### Distance to the site's neighbours and change in volume per atom across point defects in crystals that contain silicon

For 9 point defects in crystals that contain silicon, the distance to the site's neighbours and change in volume per atom below were calculated with PBEsol in the unnamed code.

| crystal | crystal structure | defect | mean distance to neighbours (Å) | change in volume (%) |
|---|---|---|---|---|
| Si2Ge3Sn5 | R3m | 20% Al | 2.54 | -4.40 |
| SiGe | R3m | 25% P, +0.5% biaxial strain in the (0001) plane | 2.37 | -1.38 |
| Si2Sn | P3m1 | Co-doped, cell of 48 atoms | 2.22 | -1.37 |
| Si3N4 | P6_3/m | Pt-doped, cell of 42 atoms | 2.00 | 1.20 |
| V3Si | P4_2/mmc | 8.33% Ta, +1.5% biaxial strain in the (001) plane | 2.76 | 1.84 |
| SiGe5N8 | Pm | Sb-doped, cell of 28 atoms | 2.05 | 2.74 |
| Si2N2O | Cmc2_1 | 12.5% Ru | 1.90 | 3.41 |
| Si5Ge5C2 | Pm | Sb-doped, cell of 48 atoms | 2.56 | 3.71 |
| Cr3Si | Pm-3n | 8.33% Nb | 2.66 | 3.96 |

The distance to the site's neighbours does not follow the change in volume per atom in any clear way here. The change in volume per atom ranges from -4.40 % for Si2Ge3Sn5 with 20% Al to 3.96 % for Cr3Si with 8.33% Nb.